**Calculated density, effective electron mass and formation energy of crystals that contain sodium**

Calculations with PBE, run in VASP 6.6.1, provide the density, effective electron mass and formation energy of the 9 crystals that contain sodium listed below.

```
crystal              density (g/cm³)  electron mass (mₑ)  formation energy (eV/atom)
Na2SeO (P-6m2)                  2.96               0.502                     -0.8116
K3NaLi4S4 (P-43m)               1.65               0.359                     -0.9896
BaNaTiBiO6 (F-43m)              6.19               0.340                     -2.0505
Na2NbBiO6 (R3)                  5.63               0.596                     -1.7444
Na2Sb2SeO3 (Imm2)               4.29               0.773                     -1.0815
Cs2Na2Sb2O5 (Cm)                3.71               0.889                     -1.4816
Cs2NaAuCl6 (I4/mmm)             3.55               1.801                     -1.3186
Na6SbPS8 (P-4)                  2.47               0.576                     -0.8210
NaLaZrHfO6 (F-43m)              6.24               3.128                     -3.1379
```

The extremes of the formation energy in this set are Na2SeO, at -0.8116 eV/atom, and NaLaZrHfO6, at -3.1379 eV/atom, the former being the highest and the latter the lowest. As a rule, those crystals whose density is higher have a formation energy that is lower. Not every crystal fits. Na2SeO has a higher density than K3NaLi4S4 (2.96 g/cm³ against 1.65 g/cm³), but a higher formation energy (-0.8116 eV/atom against -0.9896 eV/atom).